### Crystals of space group Cmcm that contain aluminium: Poisson's ratio and density

Below are the Poisson's ratio and density of 7 crystals of space group Cmcm that contain aluminium. They were calculated with PET-OMat-S. The program was UPET.

| crystal | Poisson's ratio | density (g/cm³) |
|---|---|---|
| AlCoRu | 0.3507 | 7.95 |
| ThAl | 0.3303 | 8.03 |
| TiAlAg2 | 0.3268 | 7.13 |
| Al2Ru | 0.2735 | 6.12 |
| ThAl4Co | 0.2432 | 6.10 |
| HfTi2AlN | 0.2231 | 7.01 |
| Li2Al | 0.1725 | 1.39 |

Where the Poisson's ratio is higher, the density is usually higher too. AlCoRu and ThAl go against this tendency. The Poisson's ratio of AlCoRu is higher, at 0.3507 against 0.3303. Yet its density is lower, at 7.95 g/cm³ against 8.03 g/cm³. The highest density belongs to ThAl. The lowest density belongs to Li2Al.